### Table of density of states near the Fermi level and maximum shift of a host atom for point defects in crystals that contain boron

Below are 15 point defects in crystals that contain boron with their density of states near the Fermi level and maximum shift of a host atom. The values come from calculations with PBEsol, run in the unnamed plane-wave code.

| crystal | crystal structure | defect | DOS within 0.4 eV of the Fermi level (states/eV per atom) | max. shift of a host atom (Å) |
|---|---|---|---|---|
| Ta3B4 | Immm | Ta vacancy (7-fold site), cell of 34 atoms | 0.21 | 0.077 |
| ZnAlIr4B4 | C2/m | H interstitial, cell of 31 atoms | 0.21 | 0.175 |
| TaB | rock salt | Ta vacancy, cell of 31 atoms | 0.21 | 0.035 |
| CaB3C3 | R3m | H interstitial, cell of 29 atoms | 0.26 | 0.581 |
| MoB2 | P6_3/mmc | B vacancy (site 3 of 3), cell of 47 atoms | 0.29 | 0.076 |
| TiNbB2 | Amm2 | B interstitial, cell of 29 atoms | 0.35 | 0.455 |
| Nb6BC3 | Amm2 | Nb vacancy (site 4 of 4), cell of 29 atoms | 0.41 | 0.568 |
| FeNiB2 | I-4m2 | Fe vacancy, cell of 31 atoms | 0.49 | 0.091 |
| Nb5Ge3B | P6_3/mcm | Ge vacancy, cell of 35 atoms | 0.50 | 0.068 |
| WMoB | P3m1 | B vacancy, cell of 26 atoms | 0.50 | 0.072 |
| W2B | I4/mcm | N interstitial, cell of 25 atoms | 0.51 | 0.298 |
| FeCoB2 | Pmn2_1 | B vacancy (site 1 of 2), cell of 31 atoms | 0.72 | 0.062 |
| Fe2B | I4/mcm | H interstitial, cell of 25 atoms | 0.83 | 0.082 |
| CoNiB | Ima2 | O interstitial, cell of 25 atoms | 0.85 | 0.198 |
| FeCoB | Fmmm | B vacancy, cell of 35 atoms | 0.87 | 0.040 |

Knowing the density of states near the Fermi level of a crystal here says little about its maximum shift of a host atom. The 3 crystals that contain niobium have a mean maximum shift of a host atom of 0.364 Å. The rest average 0.149 Å. The maximum shift of a host atom ranges from 0.035 Å for the Ta vacancy in TaB to 0.581 Å for the H interstitial in CaB3C3.